Calculated surface energy and mean nearest-neighbour distance: films with (11-20) faces

This table covers 12 films with (11-20) faces. For each crystal it gives surface energy and mean nearest-neighbour distance, as calculated with PET-OMAD-S in UPET 0.3.1.

```
crystal,crystal structure,film,surface energy (J/m²),mean nearest-neighbour distance (Å)
Pb2TeSe(11-20),R-3m,6.7 Å,0.554,3.019
BiSb3(11-20),R3m,4.4 Å,0.290,2.893
Pb2SeS(11-20),R-3m,4.2 Å,0.264,2.732
CsCd4P3(11-20),R-3m,10.9 Å,0.459,2.688
IrRu(11-20),R-3m,4.1 Å,3.248,2.512
Ga3AlAs4(11-20),R3m,8.0 Å,0.673,2.438
Ga2AsP(11-20),P3m1,4.0 Å,0.601,2.323
GaBSbAs(11-20),R3m,5.7 Å,0.772,2.184
V3Al2WC2(11-20),P3m1,7.3 Å,2.971,2.144
MgO(11-20),wurtzite,9.9 Å,1.472,1.943
LiTaO3(11-20),R3c,5.2 Å,1.136,1.865
CuRhO2(11-20),R-3m,9.2 Å,1.423,1.853
```

A larger mean nearest-neighbour distance mostly goes with a lower surface energy. This is a tendency, not a strict rule. One exception is IrRu(11-20). Its mean nearest-neighbour distance of 2.512 Å exceeds the 1.865 Å of LiTaO3(11-20). Its surface energy, 3.248 J/m², is nevertheless higher than the 1.136 J/m² of LiTaO3(11-20). The surface energy ranges from 0.264 J/m² for Pb2SeS(11-20) to 3.248 J/m² for IrRu(11-20).